## Results for crystals of space group I4/mmm: density, mean nearest-neighbour distance, c-axis Drude plasma energy and basal-plane product of resistivity and mean free path

Here you find 10 crystals of space group I4/mmm, each with its density, mean nearest-neighbour distance, c-axis Drude plasma energy and basal-plane product of resistivity and mean free path. These numbers come from PBEsol calculations run in VASP.

<table>
<tr><th>crystal</th><th>density (g/cm³)</th><th>mean nearest-neighbour distance (Å)</th><th>c-axis Drude plasma energy (eV)</th><th>basal-plane product of resistivity and mean free path (×10⁻¹⁶ Ω m²)</th></tr>
<tr><td>ZrMo2CN2</td><td>8.33</td><td>2.123</td><td>3.8</td><td>7.3</td></tr>
<tr><td>Hf2CrCN2</td><td>11.52</td><td>2.159</td><td>3.2</td><td>9.5</td></tr>
<tr><td>CaFe2P2</td><td>5.12</td><td>2.345</td><td>4.2</td><td>19.6</td></tr>
<tr><td>Al2Ni2Cu</td><td>6.55</td><td>2.439</td><td>5.3</td><td>8.3</td></tr>
<tr><td>LaNi2Ge2</td><td>7.90</td><td>2.532</td><td>5.2</td><td>13.0</td></tr>
<tr><td>BaPd2As2</td><td>7.99</td><td>2.727</td><td>5.6</td><td>17.1</td></tr>
<tr><td>Ta3W2</td><td>18.05</td><td>2.768</td><td>6.4</td><td>5.5</td></tr>
<tr><td>TiTaAl2</td><td>7.35</td><td>2.799</td><td>5.2</td><td>10.4</td></tr>
<tr><td>Zr3In</td><td>7.43</td><td>3.062</td><td>2.9</td><td>10.2</td></tr>
<tr><td>Ba</td><td>3.93</td><td>4.224</td><td>3.0</td><td>22.6</td></tr>
</table>

In most cases, the crystal with the larger basal-plane product of resistivity and mean free path has the lower density. This does not hold for BaPd2As2 and Al2Ni2Cu. The basal-plane product of resistivity and mean free path of BaPd2As2 is larger (17.1 ×10⁻¹⁶ Ω m² against 8.3 ×10⁻¹⁶ Ω m²), but its density of 7.99 g/cm³ is higher than the 6.55 g/cm³ of Al2Ni2Cu. The highest density in the table belongs to Ta3W2, with 18.05 g/cm³, and the lowest to Ba, with 3.93 g/cm³.